## Calculated mean nearest-neighbour distance, work function, surface energy and density of states near the Fermi level of films with (0001) faces

For 8 films with (0001) faces, we calculated the mean nearest-neighbour distance, work function, surface energy and density of states near the Fermi level with PBE, using VASP 6.6.1. The results are collected in the table below.

| crystal | crystal structure | film | mean nearest-neighbour distance (Å) | work function (eV) | surface energy (J/m²) | DOS within 0.2 eV of the Fermi level (states/eV per atom) |
|---|---|---|---|---|---|---|
| TiPd3(0001) | P6_3/mmc | 4.5 Å | 2.5392 | 4.958 | 1.54 | 0.9 |
| Co(0001) | hcp | 12.1 Å | 2.4307 | 4.933 | 2.11 | 0.9 |
| GaMoSi(0001) | P3_212 | 13.2 Å | 2.5752 | 4.114 | 1.96 | 0.7 |
| NbSi2(0001) | P6_222 | 6.6 Å | 2.5937 | 4.069 | 2.26 | 0.9 |
| Ti2O3(0001) | R-3c | 4.7 Å | 1.8825 | 3.328 | 1.05 | 0.7 |
| Lu(0001) | hcp | 5.5 Å | 3.2959 | 3.238 | 1.09 | 2.8 |
| Sm(0001) | hcp | 6.1 Å | 3.6780 | 2.884 | 0.56 | 7.4 |
| Li5Sn2(0001) | R-3m | 6.6 Å | 2.7169 | 2.827 | 0.67 | 0.4 |

The surface energy and the work function broadly rise together: a higher surface energy usually goes with a larger work function. Compared with TiPd3(0001), NbSi2(0001) has a higher surface energy (2.26 J/m² versus 1.54 J/m²) but a work function that is smaller (4.069 eV versus 4.958 eV), contrary to the general tendency. The values of the surface energy span a range between Sm(0001), at 0.56 J/m², and NbSi2(0001), at 2.26 J/m².